Listed below are 8 films with (010) faces with their electron affinity, ionisation energy and band gap. All values were calculated with revPBE, using SIESTA 5.4.2. Geometries come from an earlier relaxation with PBE.

| crystal | crystal structure | film | electron affinity (eV) | ionisation energy (eV) | band gap (eV) |
|---|---|---|---|---|---|
| Ti2SiTe6(010) | C2/m | 3.6 Å | 4.431 | 4.9 | 0.476 |
| Ga3AsP2(010) | Imm2 | 11.8 Å | 3.889 | 5.0 | 1.088 |
| Ta2O5(010) | Cmmm | 6.6 Å | 3.405 | 5.2 | 1.805 |
| Na2MnCl4(010) | Pbam | 12.0 Å | 3.184 | 5.6 | 2.386 |
| Mg2CdO3(010) | Immm | 4.5 Å | 2.979 | 4.8 | 1.801 |
| YSc2N3(010) | Immm | 7.0 Å | 2.673 | 2.9 | 0.226 |
| BaAl2Si2(010) | Pnma | 4.3 Å | 2.670 | 3.2 | 0.491 |
| HfO2(010) | P2_1/c | 5.2 Å | 1.263 | 3.6 | 2.296 |

The electron affinity ranges from 1.263 eV for HfO2(010) to 4.431 eV for Ti2SiTe6(010). As a rule, though with exceptions, a crystal with a larger electron affinity here also has a higher ionisation energy. One exception: Ti2SiTe6(010) has a larger electron affinity than Na2MnCl4(010), 4.431 eV against 3.184 eV, but a lower ionisation energy, 4.9 eV against 5.6 eV. A further exception is YSc2N3(010) against HfO2(010). Its electron affinity is larger, 2.673 eV to 1.263 eV, but its ionisation energy, 2.9 eV, is lower than the 3.6 eV of HfO2(010). Mean electron affinity: 2.549 eV for the 3 crystals that contain oxygen, 3.369 eV for the rest.